Calculated mean nearest-neighbour distance and maximum zone-centre phonon frequency without LO shift for crystals of space group I4/mmm

The numbers below are calculated, not measured. They give mean nearest-neighbour distance and maximum zone-centre phonon frequency without LO shift for 8 crystals of space group I4/mmm, from SevenNet-0 runs in SevenNet.

```json
[
  {"crystal": "Ca2NbO4", "mean nearest-neighbour distance (Å)": 2.0799, "max. phonon at Γ, no LO shift (cm⁻¹)": 627.4},
  {"crystal": "Ta2NbC3", "mean nearest-neighbour distance (Å)": 2.2369, "max. phonon at Γ, no LO shift (cm⁻¹)": 596.7},
  {"crystal": "ScNi2Si2", "mean nearest-neighbour distance (Å)": 2.4059, "max. phonon at Γ, no LO shift (cm⁻¹)": 479.9},
  {"crystal": "Li5Br4F", "mean nearest-neighbour distance (Å)": 2.4030, "max. phonon at Γ, no LO shift (cm⁻¹)": 329.1},
  {"crystal": "BaMnBiP", "mean nearest-neighbour distance (Å)": 2.8920, "max. phonon at Γ, no LO shift (cm⁻¹)": 232.0},
  {"crystal": "CaCu2Sn2", "mean nearest-neighbour distance (Å)": 2.7617, "max. phonon at Γ, no LO shift (cm⁻¹)": 166.7},
  {"crystal": "Pb3SeS2", "mean nearest-neighbour distance (Å)": 3.0016, "max. phonon at Γ, no LO shift (cm⁻¹)": 166.0},
  {"crystal": "Hf2Pd", "mean nearest-neighbour distance (Å)": 2.8895, "max. phonon at Γ, no LO shift (cm⁻¹)": 152.7}
]
```

Pb3SeS2 has the largest mean nearest-neighbour distance, at 3.0016 Å. Ca2NbO4 has the smallest, at 2.0799 Å. There is a rough inverse trend. A larger mean nearest-neighbour distance mostly comes with a lower maximum zone-centre phonon frequency without LO shift. Li5Br4F and ScNi2Si2 are a counterexample. With 2.4059 Å against 2.4030 Å, ScNi2Si2 has the larger mean nearest-neighbour distance. But its maximum zone-centre phonon frequency without LO shift is higher: 479.9 cm⁻¹, against 329.1 cm⁻¹ for Li5Br4F.